Below are the density, degree of spin polarisation near the Fermi level and maximum atomic spin moment of 9 crystals of space group R-3m. They were calculated with VASP 6.6.1, using PBEsol. The mean atomic mass required no calculation. It was determined from the formula of each crystal.

| crystal | density (g/cm³) | degree of spin polarisation (%) | mean atomic mass (u) | max. spin moment of an atom (μB) |
|---|---|---|---|---|
| K4CuAs2 | 2.533 | 32.6 | 53 | 0.16 |
| MnMo | 9.496 | 3.2 | 75 | 0.66 |
| Al2Co5 | 7.456 | 71.2 | 50 | 1.62 |
| Co6HgSn | 11.027 | 70.6 | 84 | 1.72 |
| NaVSe2 | 4.741 | 100.0 | 58 | 1.92 |
| Fe6SiPb | 9.750 | 14.0 | 71 | 2.46 |
| FeNi2Pt | 12.655 | 63.3 | 92 | 2.67 |
| Al2FeCo4W | 9.306 | 24.4 | 66 | 2.78 |
| Mn2PF | 4.989 | 30.0 | 40 | 3.42 |

Comparing degree of spin polarisation near the Fermi level with density for these crystals gave no clear tendency in either direction. The calculated degree of spin polarisation near the Fermi level was highest for NaVSe2 (100.0 %) and lowest for MnMo (3.2 %).